Computed Poisson's ratio, volume per atom and elastic constant C12 for a set of crystals of three elements

Each row gives the Poisson's ratio, volume per atom and elastic constant C12 of one of 7 crystals of three elements, as calculated with PBEsol in VASP 6.6.1.

| crystal | Poisson's ratio | volume per atom (Å³) | C12 (GPa) |
|---|---|---|---|
| TiTaB2 (P4/mmm) | 0.25 | 11.6 | 206 |
| YSc4N5 (I4/m) | 0.20 | 11.8 | 100 |
| Al3NiCu (P-3m1) | 0.23 | 14.0 | 84 |
| Bi2SO2 (I4/mmm) | 0.39 | 17.4 | 82 |
| LiAgS (half-Heusler) | 0.34 | 17.1 | 47 |
| BaSrCl4 (P4/mmm) | 0.33 | 29.8 | 31 |
| Mg2Cd3Te5 (I-4m2) | 0.35 | 33.9 | 24 |

The highest Poisson's ratio in the table belongs to Bi2SO2 (0.39), the lowest to YSc4N5 (0.20). As a rule, a higher Poisson's ratio goes with a larger volume per atom, though not in every case. TiTaB2 and YSc4N5 do not fit. The Poisson's ratio is higher for TiTaB2 (0.25 against 0.20), while the volume per atom of TiTaB2 is smaller (11.6 Å³ against 11.8 Å³).